**Results for crystals that contain iron: Debye temperature, mean nearest-neighbour distance and Poisson's ratio**

Calculated values of Debye temperature, mean nearest-neighbour distance and Poisson's ratio follow for 13 crystals that contain iron. Method: WC. Program: SIESTA 5.4.2.

| crystal | structure | elastic Debye temperature (K) | mean nearest-neighbour distance (Å) | Poisson's ratio |
|---|---|---|---|---|
| TaFeSb | half-Heusler | 374.8 | 2.5603 | 0.28 |
| FeSi | CsCl type | 652.1 | 2.3749 | 0.29 |
| FeSi | P2_13 | 685.4 | 2.2666 | 0.25 |
| NbFeSb | half-Heusler | 399.4 | 2.5633 | 0.30 |
| FeAu3 | Cu3Au type | 99.4 | 2.8399 | 0.47 |
| FeRh | CsCl type | 415.9 | 2.5791 | 0.33 |
| AlFeBi2O6 | R3 | 414.2 | 2.0222 | 0.29 |
| FeRuSe4 | P2/m | 440.4 | 2.3815 | 0.24 |
| FeRuS4 | P2/m | 639.0 | 2.2434 | 0.21 |
| CaFeO2 | P4/mmm | 617.3 | 2.0487 | 0.23 |
| TaFe3 | Fm-3m | 393.7 | 2.5303 | 0.33 |
| VFeSb | half-Heusler | 333.2 | 2.4917 | 0.37 |
| Fe3Au | Cu3Au type | 308.0 | 2.6385 | 0.37 |

Sorting by Poisson's ratio roughly reverses the order by Debye temperature. A higher Poisson's ratio mostly means a lower Debye temperature. Compare FeRh and TaFeSb. Poisson's ratio: 0.33 and 0.28. Debye temperature: 415.9 K and 374.8 K. So FeRh has the higher Poisson's ratio but the higher Debye temperature.